Films with (110) faces: surface energy and mean nearest-neighbour distance

13 films with (110) faces were calculated with PET-MAD-S 1.6+D3(BJ) in UPET. The table gives their surface energy and mean nearest-neighbour distance.

| crystal | crystal structure | film | surface energy (J/m²) | mean nearest-neighbour distance (Å) |
|---|---|---|---|---|
| TiPtGe(110) | half-Heusler | 10.5 Å | 2.376 | 2.5182 |
| CdS(110) | zinc blende | 16.8 Å | 0.579 | 2.4974 |
| GaSb(110) | zinc blende | 8.8 Å | 0.694 | 2.6336 |
| KF(110) | rock salt | 5.6 Å | 0.600 | 2.6051 |
| KCl(110) | rock salt | 6.8 Å | 0.393 | 3.0800 |
| AlAs(110) | zinc blende | 18.2 Å | 0.999 | 2.4354 |
| AlSb(110) | zinc blende | 6.6 Å | 0.784 | 2.6458 |
| ZnTe(110) | zinc blende | 15.3 Å | 0.486 | 2.6047 |
| InP(110) | zinc blende | 6.2 Å | 0.913 | 2.5215 |
| HgSe(110) | zinc blende | 6.5 Å | 0.351 | 2.6218 |
| SrB6(110) | Pm-3m | 5.9 Å | 3.483 | 1.8410 |
| LaVO4(110) | I4_1/amd | 7.9 Å | 0.928 | 1.8277 |
| SrO(110) | rock salt | 9.1 Å | 1.556 | 2.4615 |

- SrB6(110) has the highest surface energy in the table, 3.483 J/m², and HgSe(110) the lowest, 0.351 J/m².
- A higher surface energy tends to go with a smaller mean nearest-neighbour distance in this set.
- The trend breaks for AlSb(110) and ZnTe(110). Although the surface energy of AlSb(110) is higher, at 0.784 J/m² against 0.486 J/m², its mean nearest-neighbour distance of 2.6458 Å is larger than the 2.6047 Å of ZnTe(110).
- InP(110): surface energy 0.913 J/m², mean nearest-neighbour distance 2.5215 Å. LaVO4(110): surface energy 0.928 J/m², mean nearest-neighbour distance 1.8277 Å. Close in surface energy, far apart in mean nearest-neighbour distance.